**Work function and density of states near the Fermi level for a set of films that contain ruthenium**

This table lists 7 films that contain ruthenium with their work function and density of states near the Fermi level. All values were calculated with PW91 in SIESTA. All structures were first relaxed with PBEsol, and these relaxed structures were used here.

| crystal | crystal structure | film | work function (eV) | DOS within 0.2 eV of the Fermi level (states/eV per atom) |
|---|---|---|---|---|
| CoNi2RuSi4(010) | – | 12 Å, Ru at the surface | 4.0 | 0.37 |
| Al2CoRu(110) | P4/mmm | 8.2 Å | 4.6 | 0.92 |
| TaNb2Ru9(0001) | P-3m1 | 20.0 Å | 4.4 | 1.08 |
| IrRu(11-20) | WC type | 9.5 Å | 4.5 | 1.38 |
| BaSrRuO4(100) | I4mm | 3.9 Å | 2.4 | 0.70 |
| Sr2HfRuO6(100) | I4/m | 8.4 Å | 4.1 | 0.18 |
| TiGaNiRu(110) | P4mm | 4.3 Å | 4.3 | 0.75 |

Of all entries, IrRu(11-20) has the highest density of states near the Fermi level (1.38 states/eV per atom) and Sr2HfRuO6(100) the lowest (0.18 states/eV per atom). As a tendency, work function and density of states near the Fermi level rise together. Entries with a larger work function generally show a higher density of states near the Fermi level. For Sr2HfRuO6(100) and BaSrRuO4(100) the tendency is reversed: work function 4.1 eV against 2.4 eV, density of states near the Fermi level 0.18 states/eV per atom against 0.70 states/eV per atom, so Sr2HfRuO6(100) has the larger work function but the lower density of states near the Fermi level.